Listed here are 8 crystals with the fluorite structure together with their bulk modulus and lattice parameter a. All values were obtained from PET-OMat-S calculations carried out in UPET.

| crystal | bulk modulus (GPa) | a (Å) |
|---|---|---|
| TiAl2 | 74.54 | 6.20 |
| NiAs2 | 119.61 | 5.88 |
| RuSi2 | 168.37 | 5.68 |
| CeO2 | 173.83 | 5.46 |
| FeSi2 | 123.42 | 5.40 |
| ZrO2 | 235.59 | 5.12 |
| HfO2 | 247.29 | 5.07 |
| TiO2 | 243.82 | 4.84 |

Values of the bulk modulus extend from 247.29 GPa in the case of HfO2 to 74.54 GPa in the case of TiAl2. There is a general tendency for the lattice parameter a to be smaller when the bulk modulus is higher. Against this tendency, the lattice parameter a of RuSi2 is larger than that of FeSi2, 5.68 Å as opposed to 5.40 Å, even though RuSi2 has the higher bulk modulus of the two (168.37 GPa as opposed to 123.42 GPa). The 4 crystals that contain oxygen have a mean bulk modulus of 225.13 GPa, compared with 121.48 GPa for the rest.